In this example, GPAW and PBEsol were used to calculate the density and mean nearest-neighbour distance for 19 crystals that contain lead, and the results are collected in the table below.

```
crystal                    density (g/cm³)  mean nearest-neighbour distance (Å)
SrMo2PbO8 (I-4)                        5.9                                 1.90
VPbCO (P3m1)                           7.6                                 1.93
TiAl2PbO6 (I-42m)                      6.7                                 1.97
PbO2 (Pa-3)                           10.3                                 2.19
Sr2ZrPbO6 (Fm-3m)                      6.5                                 2.23
Si20Ge2SnPb (P1)                       3.3                                 2.38
Ti5NiSiPbB (Pm)                        6.8                                 2.42
CsPbF3 (cubic perovskite)              5.9                                 2.60
Cd3PbSe4 (Amm2)                        5.9                                 2.67
CdPb4SeS4 (Cm)                         7.7                                 2.83
Pd6SnPb (Fm-3m)                       12.4                                 2.83
Sn2Pb3S5 (C2/m)                        6.8                                 2.88
Cs2SnPbCl6 (P4/m)                      4.0                                 2.94
NaAlPb (P4/nmm)                        5.5                                 3.02
Cs2Pb2BrCl5 (I4/mmm)                   4.3                                 3.05
Pb5Te2Se3 (C2/m)                       8.4                                 3.08
Cs4Sn3PbBr12 (Im-3m)                   4.4                                 3.12
PbTe (Cmcm)                            8.2                                 3.23
NaPbI3 (cubic perovskite)              4.3                                 3.36
```

Comparing mean nearest-neighbour distance and density in this table, no clear relation between the two appears. Keep in mind that these calculations say nothing about whether every crystal here can actually be made. Some are known only on paper.